The table lists band gaps for 10 crystals that contain fluorine, calculated with LDA in FLEUR. Before these calculations, each structure was relaxed with r2SCAN. Unlike the other columns, mean atomic mass is taken from the formula rather than calculated.

```
crystal            band gap (eV)  mean atomic mass (u)
LiF (rock salt)              9.1                 12.97
NaF (rock salt)              6.1                 20.99
KF (rock salt)               5.9                 29.05
BaTiF6 (R-3m)                4.4                 37.40
SrF2 (fluorite)              6.6                 41.87
CuSbF4 (R-3m)                1.0                 43.55
KNb4O5F (P4/mmm)             0.0                 46.34
Nb4TlO5F (P4/mmm)            0.0                 61.36
AgF (rock salt)              0.0                 63.43
Ba2CuO2F (R-3m)              2.1                 64.87
```

Band gap falls at each step down the group: LiF 9.1 eV, NaF 6.1 eV, KF 5.9 eV. By and large, the crystals with the larger band gap are those with the lower mean atomic mass.

Compare Ba2CuO2F with KNb4O5F. With 2.1 eV, Ba2CuO2F has the larger band gap (against 0.0 eV), yet its mean atomic mass of 64.87 u is higher than the 46.34 u of KNb4O5F. For the 3 crystals that contain oxygen, the mean band gap comes to 0.7 eV. The remaining crystals give 4.7 eV.

With LDA, calculated band gaps tend to be smaller than measured ones.